Computed maximum zone-centre phonon frequency without LO shift, shear modulus and minimum optical phonon frequency for crystals of space group Cmmm that contain molybdenum

This report covers 10 crystals of space group Cmmm that contain molybdenum. Their maximum zone-centre phonon frequency without LO shift, shear modulus and minimum optical phonon frequency were obtained from PET-OMat-S calculations carried out in UPET 0.3.1 and are given in the following table.

```
crystal    max. phonon at Γ, no LO shift (cm⁻¹)  shear modulus (GPa)  min. optical phonon at Γ (cm⁻¹)
Co2NiMo3                                  237.0                  104                           146.88
WMo                                       240.1                  129                           136.44
VW2MoSi8                                  436.9                  153                           106.30
TiW2MoSi8                                 417.1                  146                           102.48
NbCo2Mo                                   262.3                   75                            64.92
TiCo2Mo                                   283.1                   60                            46.45
Re2MoO9                                   764.5                  103                            26.60
MoSe2O9                                   760.9                  101                          -239.24
MoTe2O9                                   849.1                  101                          -334.61
MoS2O9                                    858.2                  123                          -663.69
```

A higher maximum zone-centre phonon frequency without LO shift is, for the most part, accompanied by a lower minimum optical phonon frequency. VW2MoSi8 and NbCo2Mo form an exception: the higher maximum zone-centre phonon frequency without LO shift belongs to VW2MoSi8 (436.9 cm⁻¹, compared with 262.3 cm⁻¹), whereas its minimum optical phonon frequency (106.30 cm⁻¹) is higher than that of NbCo2Mo (64.92 cm⁻¹).

Where a phonon frequency in the table is listed as negative, the frequency is in fact imaginary. This means that the crystal is not stable in the structure considered.